The table lists densities of states near the Fermi level for 13 crystals of three elements, calculated with PBEsol in Elk 10.4.9. The calculations use structures relaxed previously with LDA. Mean atomic masses come from the chemical formulas, not from the calculations.

| crystal | structure | DOS within 0.2 eV of the Fermi level (states/eV per atom) | mean atomic mass (u) |
|---|---|---|---|
| GaBSb2 | P3m1 | 0.10 | 81.01 |
| Ag3Au3Sn2 | Pmm2 | 0.27 | 143.99 |
| Li2CuAs | Heusler | 0.29 | 38.09 |
| Li2AuBi | Heusler | 0.29 | 104.96 |
| Li2AgBi | Heusler | 0.30 | 82.68 |
| Li2CuBi | Heusler | 0.32 | 71.60 |
| NaZn2In2 | I4/mmm | 0.33 | 76.68 |
| TaWC2 | R-3m | 0.37 | 97.20 |
| NaZn2Al2 | I4/mmm | 0.37 | 41.54 |
| Ni3Ag3Sn2 | Pmm2 | 0.58 | 92.14 |
| Zn2PdRu | Pmm2 | 0.70 | 84.56 |
| TaNbC2 | P-6m2 | 0.79 | 74.47 |
| TaNbCo6 | P4/mmm | 0.92 | 78.43 |

Of all entries, TaNbCo6 reaches the highest density of states near the Fermi level, 0.92 states/eV per atom, while GaBSb2 has the lowest density of states near the Fermi level, 0.10 states/eV per atom. No pattern connecting mean atomic mass and density of states near the Fermi level emerges from this table. The density of states near the Fermi level decreases at each step down the group: Li2CuBi 0.32 states/eV per atom, Li2AgBi 0.30 states/eV per atom, Li2AuBi 0.29 states/eV per atom.